### Crystals that contain platinum: calculated maximum atomic spin moment, volume per atom and longitudinal speed of sound

Using PBEsol as implemented in GPAW, we computed the maximum atomic spin moment, volume per atom and longitudinal speed of sound of 8 crystals that contain platinum. The table below summarizes these values.

```
crystal,max. spin moment of an atom (μB),volume per atom (Å³),longitudinal speed of sound (km/s)
CoNiPt2 (I4/mmm),1.90,12.9,5.0
LiTiFePt (F-43m),0.89,12.9,4.7
FePt3 (Cu3Au type),3.15,14.4,4.6
NiPt3 (Cu3Au type),0.75,14.0,4.6
LiFePt2 (P4/mmm),3.09,13.4,4.3
MnPt (R-3m),3.43,14.5,4.2
CrPtSb2 (P-3m1),2.86,20.1,3.9
CePt (CsCl type),0.58,21.6,3.2
```

Among these crystals, CoNiPt2 has the highest longitudinal speed of sound at 5.0 km/s, while CePt has the lowest at 3.2 km/s. The volume per atom and the longitudinal speed of sound largely run against each other, so a larger volume per atom mostly comes with a lower longitudinal speed of sound. An exception is FePt3: its volume per atom is larger than that of LiFePt2 (14.4 Å³ against 13.4 Å³), yet its longitudinal speed of sound is higher (4.6 km/s against 4.3 km/s).